Crystals that contain chlorine: minimum direct gaps

Calculations with PBE0 in Quantum ESPRESSO gave the minimum direct gaps of the 7 crystals that contain chlorine in this table. The geometries come from an earlier relaxation with another method, PBE. Only the mean atomic mass is taken from the formula. The calculations do not supply it.

```
crystal	mean atomic mass (u)	minimum direct gap (eV)
LiCl (wurtzite)	21.20	8.030
YH2Cl (P6/mmm)	31.59	2.689
KNaCl2 (P-3m1)	33.25	6.997
RbKCl2 (P4/mmm)	48.87	7.008
LuH2Cl (P6/mmm)	53.11	2.803
Rb2PdCl4 (P4/mmm)	59.88	3.915
CsCl (CsCl type)	84.18	7.076
```

Of these, LiCl has the largest minimum direct gap (8.030 eV) and YH2Cl the smallest minimum direct gap (2.689 eV). In this table, mean atomic mass and minimum direct gap show no clear relation.